This table covers 15 crystals that contain cadmium. It shows the mean nearest-neighbour distance, bulk modulus, density and minimum direct gap of each. The values were computed with r2SCAN, using the unnamed code.

| crystal | structure | mean nearest-neighbour distance (Å) | bulk modulus (GPa) | density (g/cm³) | minimum direct gap (eV) |
|---|---|---|---|---|---|
| Cd2SnO4 | Pbam | 2.13 | 156.0 | 7.62 | 1.150 |
| Cd2SO | P4/mmm | 2.52 | 102.5 | 6.76 | 1.560 |
| HgCdTe2 | Cm | 2.84 | 40.1 | 6.67 | 0.174 |
| CdS | rock salt | 2.73 | 82.5 | 5.92 | 2.388 |
| Zn5CdS6 | P3m1 | 2.35 | 73.9 | 4.27 | 2.178 |
| Mg2Cd3Te5 | I-4m2 | 2.81 | 39.0 | 4.91 | 1.812 |
| Mg2Cd3S5 | I-4m2 | 2.49 | 60.0 | 3.74 | 2.342 |
| MgCdSe2 | P-3m1 | 2.79 | 67.3 | 5.57 | 1.398 |
| CdAg2SnTe3S | Cc | 2.62 | 42.1 | 5.71 | 0.196 |
| In2CdO4 | spinel | 2.19 | 147.6 | 6.93 | 1.633 |
| Zn3CdSeS3 | Amm2 | 2.39 | 68.6 | 4.62 | 1.609 |
| CdHgSeS | Pmm2 | 2.58 | 54.9 | 6.42 | 0.328 |
| K2ZnCdP2 | P-6m2 | 2.80 | 36.6 | 3.37 | 0.576 |
| MgCd5SeS5 | P31m | 2.52 | 58.3 | 4.48 | 1.841 |
| MgCdS2 | P-4m2 | 2.48 | 60.0 | 3.48 | 2.633 |

The bulk modulus mostly falls as the mean nearest-neighbour distance grows. A few crystals may break this pattern. CdS and Mg2Cd3S5 go against this tendency. CdS has the larger mean nearest-neighbour distance, 2.73 Å against 2.49 Å. Yet its bulk modulus is higher, 82.5 GPa against 60.0 GPa. Cd2SO and Zn3CdSeS3 likewise go against the tendency. The mean nearest-neighbour distance of Cd2SO (2.52 Å) is larger than that of Zn3CdSeS3 (2.39 Å). Even so, the bulk modulus of Cd2SO (102.5 GPa) is higher than that of Zn3CdSeS3 (68.6 GPa).